The following data cover 20 crystals that contain selenium. For each, the table gives the Poisson's ratio, Debye temperature, bulk modulus and volume per atom, calculated with MACE-MPA-0+D3(BJ) in MACE 0.3.16.

```
crystal	structure	Poisson's ratio	elastic Debye temperature (K)	bulk modulus (GPa)	volume per atom (Å³)
Ag2HgSiTe3Se	Cm	0.392	135.0	42.15	29.587
HgCdSe2	Cm	0.388	137.2	43.38	29.338
CdSe	zinc blende	0.385	154.7	43.76	28.936
ZnHgSe2	R3m	0.369	170.3	53.16	26.009
Mg2Cd6Te3Se4S	Cm	0.366	171.5	43.18	30.122
Hg7Te5Se2	Cm	0.360	129.7	39.17	33.729
Zn3Hg3Te5Se	P3m1	0.355	158.7	46.70	30.856
LiInSe2	P-4m2	0.330	202.4	37.80	25.425
Zn4Te3Se	Pm	0.328	213.4	52.71	27.053
ZnAl4As4Se	R3m	0.321	341.6	83.69	22.730
ZnSe	zinc blende	0.320	264.6	65.18	22.828
ScAl2InSe6	Cm	0.316	244.6	50.97	23.678
Rb2CdSeSO6	R-3m	0.307	276.7	44.94	17.019
NbAg3Te3Se	R3m	0.301	151.2	26.25	30.443
NbAu3Te3Se	R3m	0.300	143.7	31.87	27.355
Mg2Pb3SeS4	R3m	0.293	250.0	60.62	22.911
Sn2SeS3	R-3m	0.256	277.8	48.25	23.487
BaSrSeO	P4/mmm	0.244	270.6	48.22	26.744
VCu3Se3S	R3m	0.243	273.5	43.09	20.172
NbCu3Te3Se	R3m	0.217	217.6	33.41	24.360
```

Among these crystals the Debye temperature is highest for ZnAl4As4Se and lowest for Hg7Te5Se2, with values of 341.6 K and 129.7 K. The volume per atom and the Debye temperature tend to run in opposite directions here. Where the volume per atom is larger, the Debye temperature is mostly lower. Compare Mg2Cd6Te3Se4S with NbAu3Te3Se: the volume per atom of Mg2Cd6Te3Se4S is larger (30.122 Å³ against 27.355 Å³), while its Debye temperature is higher (171.5 K against 143.7 K). This runs against the tendency. Zn3Hg3Te5Se and HgCdSe2 likewise go against the tendency. Of the two, Zn3Hg3Te5Se has the larger volume per atom (30.856 Å³, compared with 29.338 Å³ for HgCdSe2), and still its Debye temperature of 158.7 K is higher than the 137.2 K of HgCdSe2.